Here we give calculated energy above the bulk and mean nearest-neighbour distance for 8 single layers. All values come from PBE+D3(BJ) runs in VASP.

| crystal | energy above the bulk (J/m²) | mean nearest-neighbour distance (Å) |
|---|---|---|
| Hf2TeSeS2 | 0.41 | 2.613 |
| Zr2TiSe5S | 0.47 | 2.576 |
| GaSb3Te4Se2 | 0.45 | 2.857 |
| HfTaTe4 | 0.59 | 2.821 |
| Zn2AsBr | 0.30 | 2.448 |
| ZrHf2TeSe5 | 0.43 | 2.689 |
| ZrHfI2N2 | 0.36 | 2.451 |
| Si3GeC2O4 | 0.37 | 1.731 |

Of all entries, HfTaTe4 has the highest energy above the bulk, at 0.59 J/m², and Zn2AsBr the lowest, at 0.30 J/m². As the energy above the bulk rises, the mean nearest-neighbour distance mostly rises too, though not in every case. Despite an energy above the bulk of 0.47 J/m², higher than the 0.43 J/m² of ZrHf2TeSe5, Zr2TiSe5S has a mean nearest-neighbour distance of 2.576 Å, which is smaller than the 2.689 Å of ZrHf2TeSe5. Taken as a group, the 4 crystals that contain tellurium have a mean energy above the bulk of 0.47 J/m², while the others have one of 0.38 J/m².